The following table holds the mean nearest-neighbour distance and work function of 9 single layers. All values come from calculations with rev-vdW-DF2 in VASP.

| crystal | mean nearest-neighbour distance (Å) | work function (eV) |
|---|---|---|
| MnOF | 1.90 | 6.713 |
| TaMoS4 | 2.43 | 6.140 |
| TiS2 | 2.44 | 5.913 |
| VBr3 | 2.53 | 5.664 |
| HfVSe4 | 2.56 | 5.569 |
| PtTeSe | 2.60 | 5.130 |
| Si | 2.25 | 4.698 |
| ZrTe5 | 2.91 | 4.590 |
| GaSb | 2.78 | 4.493 |

The mean nearest-neighbour distance is largest for ZrTe5, at 2.91 Å, and smallest for MnOF, at 1.90 Å. Crystals with a larger mean nearest-neighbour distance mostly have a smaller work function. A comparison of VBr3 and Si runs against this tendency. VBr3 has the larger mean nearest-neighbour distance of the two (2.53 Å against 2.25 Å), while its work function (5.664 eV) is larger than that of Si (4.698 eV).